The following table holds calculated values of the surface energy, work function and density of states near the Fermi level for 6 films with (001) faces that contain phosphorus. The calculations were done with r2SCAN in VASP 6.6.1.

```
crystal       crystal structure    film  surface energy (J/m²)  work function (eV)  DOS within 0.2 eV of the Fermi level (states/eV per atom)
MgCu4P2(001)           P4_2/mnm   9.3 Å                   0.97                4.88                                                        0.2
CuPSe(001)                 Pnma  10.7 Å                   1.09                5.21                                                        0.5
WP(001)                    Pnma  12.5 Å                   2.30                4.89                                                        0.5
GaP(001)              rock salt  12.7 Å                   0.45                4.87                                                        0.6
NbNi4P2(001)           P4_2/mnm   5.3 Å                   2.15                4.71                                                        0.8
ErP(001)              rock salt   5.6 Å                   0.76                4.04                                                        2.0
```

A tendency can be seen for the work function to be smaller where the density of states near the Fermi level is higher. An exception is seen with CuPSe(001) and MgCu4P2(001): CuPSe(001) has the higher density of states near the Fermi level (0.5 states/eV per atom against 0.2 states/eV per atom), yet its work function (5.21 eV) is larger than that of MgCu4P2(001) (4.88 eV). The highest density of states near the Fermi level in the table is found for ErP(001) (2.0 states/eV per atom), and the lowest for MgCu4P2(001) (0.2 states/eV per atom).